## Single layers that contain oxygen, with calculated effective electron mass, band gap and electron affinity

Listed below are 8 single layers that contain oxygen together with their effective electron mass, band gap and electron affinity. The values come from PBEsol calculations performed in VASP 6.6.1.

| crystal | electron mass (mₑ) | band gap (eV) | electron affinity (eV) |
|---|---|---|---|
| SrBiO2F | 0.20 | 1.41 | 3.360 |
| WO2 | 0.37 | 1.43 | 4.959 |
| Zr2HfSnO8 | 0.39 | 2.74 | 5.258 |
| Sn3SO6 | 0.54 | 2.17 | 3.537 |
| Cs2O | 0.58 | 0.87 | 1.059 |
| Ba3SO6 | 0.63 | 3.12 | 1.351 |
| ZnMoTeO6 | 0.96 | 3.02 | 4.828 |
| SbPO4 | 1.86 | 4.40 | 2.298 |

Crystals with a larger band gap tend to have a larger effective electron mass as well, although the trend is not without exceptions. WO2 and Cs2O run counter to this tendency. WO2 has the larger band gap of the two, 1.43 eV against 0.87 eV, but a smaller effective electron mass, 0.37 mₑ against 0.58 mₑ. Of all entries, SbPO4 shows the largest effective electron mass (1.86 mₑ). At the other end stands SrBiO2F, with 0.20 mₑ.